## Minimum direct gaps calculated for crystals that contain sodium

Calculated values of the minimum direct gaps for 11 crystals that contain sodium are summarized below. The calculations used MS2 as implemented in GPAW 26.7.0. Relaxation of the crystal structures had been carried out earlier, with PBE. The mean atomic mass needs no calculation, since it follows from the chemical formula alone.

\begin{tabular}{lrrr}
\hline
crystal & structure & minimum direct gap (eV) & mean atomic mass (u) \\
\hline
Na2ZnTe2 & P2\_1/c & 2.1 & 73 \\
BaNaIn3P4 & P-43m & 0.3 & 70 \\
Na4TaSbAs4 & I222 & 1.4 & 69 \\
NaSrIn3P4 & P-43m & 0.5 & 64 \\
NaGaSe2 & I4/mcm & 2.1 & 63 \\
NaCaIn3P4 & P-43m & 0.8 & 59 \\
NaLiSc2Se4 & P4/mmm & 0.2 & 54 \\
Na3PSe4 & P-42\_1c & 1.6 & 52 \\
NaInO2 & R-3m & 2.1 & 42 \\
NaLi4Ag3S4 & P-43m & 1.3 & 42 \\
K2Na2PBr & P4mm & 0.6 & 39 \\
\hline
\end{tabular}

For these crystals, knowing the minimum direct gap says little about the mean atomic mass.